This table lists the volume per atom, bulk modulus and Young's modulus of 15 crystals of three elements, calculated with PET-OMat-S+D3(BJ) in UPET.

```
crystal    structure  volume per atom (Å³)  bulk modulus (GPa)  Young's modulus (GPa)
Mg3ZnO4       P4/mmm                  9.51              167.77                 270.11
Al3AsP2         Pmm2                 21.05               83.13                 111.73
Al5InAs6        C222                 23.61               69.79                  94.63
W2Te3Se        P-6m2                 23.21               49.91                  83.33
Mg3HgSe4          Pm                 26.74               49.14                  38.82
Hg5TeSe4       I-4m2                 30.63               45.85                  36.44
InAlSb2         P3m1                 31.99               45.52                  53.11
Hf2SeS3         P3m1                 22.21               41.85                  70.37
Bi4TeS5         C2/m                 26.97               35.05                  47.91
GeSnS4        I4_1/a                 23.60               33.37                  44.50
Sb6Te7Se2       C2/m                 30.55               32.83                  46.90
Ga3Se2S           Cm                 23.55               31.99                  49.84
Ga3InSe4          Cm                 25.70               30.47                  44.19
GaInSe2        P-3m1                 26.99               29.61                  39.57
CdHg3I8        P-42m                 40.16               14.17                  15.57
```

The largest volume per atom in the table belongs to CdHg3I8, at 40.16 Å³, and the smallest volume per atom belongs to Mg3ZnO4, at 9.51 Å³. There is a general tendency here: the Young's modulus is mostly lower where the volume per atom is larger. Compare InAlSb2 with Mg3HgSe4. Although the volume per atom of InAlSb2 is larger (31.99 Å³ against 26.74 Å³), its Young's modulus is higher, at 53.11 GPa against 38.82 GPa. For the 3 crystals that contain mercury, the mean volume per atom comes to 32.51 Å³. The remaining crystals average 24.08 Å³.